**Density and bulk modulus for a set of crystals of space group Immm that contain nitrogen**

In this example we computed the density and bulk modulus of 8 crystals of space group Immm that contain nitrogen. Every calculation used MACE-MPA-0 and was run in MACE 0.3.16.

```
crystal   density (g/cm³)  bulk modulus (GPa)
Ti5C2N3               5.2              280.49
Sc2GaN3               5.1              195.79
Ti2NbN3               6.4              267.65
TiNb2N3               7.3              287.24
Lu2In3N5              9.8              170.12
Sc2AlN3               4.2              218.94
LuAl2N3               7.4              228.59
Sc2InN3               5.7              172.92
```

We also compared the bulk modulus with the density, but in this table the two showed no clear relation. In the series Sc2AlN3 4.2 g/cm³, Sc2GaN3 5.1 g/cm³, Sc2InN3 5.7 g/cm³, only one element changed, each time to the next one down the same group. Each step raised the density. The highest density in the table belonged to Lu2In3N5, with 9.8 g/cm³, and the lowest to Sc2AlN3, with 4.2 g/cm³. We compared Lu2In3N5 and Sc2InN3, which had nearly the same bulk modulus: 170.12 GPa and 172.92 GPa. Their density came out clearly different, at 9.8 g/cm³ and 5.7 g/cm³.